## Comparison of palladium-doped crystals by calculated change in volume per atom and density of states near the Fermi level

The table collects the calculated change in volume per atom and density of states near the Fermi level of 11 palladium-doped crystals, obtained with PBEsol as implemented in the unnamed code.

| crystal | crystal structure | defect | change in volume (%) | DOS within 0.4 eV of the Fermi level (states/eV per atom) |
|---|---|---|---|---|
| Pt3Ru2 | R-3m | Pd-doped, cell of 35 atoms | −0.142 | 1.1 |
| Ru | fcc | Pd-doped, cell of 27 atoms | 0.287 | 1.0 |
| AlRu | CsCl type | Pd-doped, cell of 32 atoms | 0.579 | 0.8 |
| Nb3Ir | Pm-3n | Pd-doped, cell of 32 atoms | 0.154 | 0.8 |
| TiPt3 | P6_3/mmc | Pd-doped, cell of 32 atoms | −0.117 | 0.5 |
| IrO2 | P4_2/mnm | Pd-doped, cell of 24 atoms | 0.358 | 0.5 |
| MoN | P6_3mc | Pd-doped, cell of 32 atoms | 0.917 | 0.4 |
| Pt2SiGe | Pm | Pd-doped, cell of 32 atoms | −0.168 | 0.3 |
| NbN | WC type | Pd-doped, cell of 36 atoms | 0.196 | 0.2 |
| SrCuAs | P6_3/mmc | Pd-doped, cell of 24 atoms | 0.919 | 0.1 |
| Ge | diamond | Pd-doped, cell of 54 atoms | −0.167 | 0.1 |

A clear correlation between density of states near the Fermi level and change in volume per atom is not found in the present data.